Table of maximum zone-centre phonon frequency without LO shift and density for crystals of space group P-6m2 that contain carbon

The table lists maximum zone-centre phonon frequency without LO shift and density for 15 crystals of space group P-6m2 that contain carbon. All values were calculated with PBEsol in the unnamed plane-wave code.

```
crystal    max. phonon at Γ, no LO shift (cm⁻¹)  density (g/cm³)
TaRuWC                                      693           15.133
ZrNbRuC                                     597            8.649
NaIn2TlC2                                   514            6.736
TaSiC2                                      783            8.279
TiMoC2                                      710            5.966
NbVRuC                                      674            8.653
ZrAlWC                                      657            8.843
Ti5C2N3                                     670            5.117
ScGa3C3                                     603            5.011
Ta4NbC5                                     684           12.861
ScAl3C3                                     715            2.882
HfTiWC                                      646           11.972
WMo2C3                                      724           11.172
W3Mo2C5                                     745           13.030
HfNbMoC                                     641           10.388
```

For density, the top value is 15.133 g/cm³, for TaRuWC. The bottom value is 2.882 g/cm³, for ScAl3C3. Sorting by maximum zone-centre phonon frequency without LO shift does not put the density in any clear order. Compare ScAl3C3 with WMo2C3. Maximum zone-centre phonon frequency without LO shift: 715 cm⁻¹ and 724 cm⁻¹, nearly the same. Density: 2.882 g/cm³ and 11.172 g/cm³, clearly different.